For 8 crystals of space group Cm, the volume per atom, band gap and density were calculated with LDA, using CP2K 2026.2. The results are gathered in the table below. Unlike the other columns, the mean atomic mass does not come from the calculations but from the formula of each crystal.

| crystal | volume per atom (Å³) | band gap (eV) | density (g/cm³) | mean atomic mass (u) |
|---|---|---|---|---|
| InBi2SbTe6 | 31.756 | 0.00 | 7.426 | 142.0 |
| Sb3AsTe5Se | 29.341 | 0.00 | 6.549 | 115.7 |
| Ge4SnTe5 | 26.968 | 0.35 | 6.448 | 104.7 |
| MnCdPI | 23.520 | 0.00 | 5.740 | 81.3 |
| Si5Ge2Sn3 | 23.418 | 0.00 | 4.551 | 64.2 |
| Si7Ge | 19.797 | 0.31 | 2.823 | 33.7 |
| Zn5Ge3O8 | 12.101 | 0.45 | 5.770 | 42.0 |
| Sc2AlGaN4 | 9.863 | 0.87 | 5.106 | 30.3 |

- Crystals with a higher mean atomic mass tend to have a larger volume per atom as well.
- We should not read too much into this tendency. For Zn5Ge3O8 the mean atomic mass is 42.0 u and for Si7Ge it is 33.7 u, so Zn5Ge3O8 has the higher mean atomic mass. Its volume per atom, however, is smaller, at 12.101 Å³ against 19.797 Å³.
- On average, the volume per atom is 29.355 Å³ for the 3 crystals that contain tellurium and 17.740 Å³ for the rest.
- The volume per atom of InBi2SbTe6, 31.756 Å³, is the largest in the table, while that of Sc2AlGaN4, 9.863 Å³, is the smallest.

It is worth remembering that LDA usually gives band gaps smaller than those found by measurement.